# Minimum direct gap, density and mean nearest-neighbour distance of crystals of space group I-4m2 that contain arsenic

AM05 calculations in SIESTA 5.4.2 supply the minimum direct gap, density and mean nearest-neighbour distance for the 6 crystals of space group I-4m2 that contain arsenic of this table. The column of mean atomic mass is taken from the formula of each crystal.

| crystal | minimum direct gap (eV) | density (g/cm³) | mean atomic mass (u) | mean nearest-neighbour distance (Å) |
|---|---|---|---|---|
| B3Sb2As | 0.89 | 5.830 | 58 | 2.1935 |
| Mg4AsNCl2 | 1.30 | 2.954 | 32 | 2.3762 |
| Ga5AsP4 | 1.48 | 4.323 | 55 | 2.3842 |
| AlGa2As3 | 0.85 | 4.651 | 65 | 2.4712 |
| Al2In3As5 | 0.40 | 4.846 | 77 | 2.5669 |
| Al3Sb2As | 0.97 | 4.035 | 67 | 2.5910 |

The mean nearest-neighbour distance ranges from 2.1935 Å for B3Sb2As to 2.5910 Å for Al3Sb2As. Where the mean atomic mass is higher, the mean nearest-neighbour distance is usually larger as well. Compared with Mg4AsNCl2, B3Sb2As has the higher mean atomic mass (58 u against 32 u) and still the smaller mean nearest-neighbour distance (2.1935 Å against 2.3762 Å).